# Table of density of states near the Fermi level and substitution energy, oxygen-doped crystals

For 16 oxygen-doped crystals, density of states near the Fermi level and substitution energy were computed. The method was PBEsol, and the program was SIESTA. The table shows the results.

| crystal | crystal structure | defect | DOS within 0.4 eV of the Fermi level (states/eV per atom) | substitution energy (eV) |
|---|---|---|---|---|
| TaWMoN3 | P3m1 | O-doped, cell of 24 atoms | 0.33 | −0.1 |
| TiMoN | P3m1 | O-doped, cell of 27 atoms | 0.45 | −0.2 |
| Nb2N | P-31m | O-doped, cell of 27 atoms | 0.46 | −0.3 |
| V2N | P-31m | O-doped, cell of 27 atoms | 0.62 | −0.4 |
| NbN | WC type | O-doped, cell of 36 atoms | 0.10 | −0.7 |
| MoN | P6_3mc | O-doped, cell of 32 atoms | 0.38 | −0.8 |
| ZrHfTiN3 | P3m1 | O-doped, cell of 24 atoms | 0.35 | −1.0 |
| Ta4N5 | I4/m | O-doped, cell of 36 atoms | 0.21 | −1.1 |
| Zr3HfN4 | Pm-3m | O-doped, cell of 32 atoms | 0.30 | −1.1 |
| ZrTi4N5 | I4/m | O-doped, cell of 30 atoms | 0.43 | −1.3 |
| Hf4CN2 | I-4m2 | O-doped, cell of 35 atoms | 0.47 | −1.3 |
| Ti3Zn3N | Fd-3m | O-doped, cell of 28 atoms | 0.69 | −1.3 |
| ZrN | NiAs type | O-doped, cell of 36 atoms | 0.39 | −1.4 |
| TiMoN2 | P-3m1 | O-doped, cell of 36 atoms | 0.31 | −1.5 |
| Si4SnC | P3m1 | O-doped, −1.6% biaxial strain in the (0001) plane, cell of 24 atoms | 0.23 | −3.2 |
| Hf8C5 | R-3m | O-doped, cell of 26 atoms | 0.36 | −4.1 |

The substitution energy varies without clear relation to the density of states near the Fermi level. Defect energies are given for neutral defects. Atoms are exchanged with the pure elements.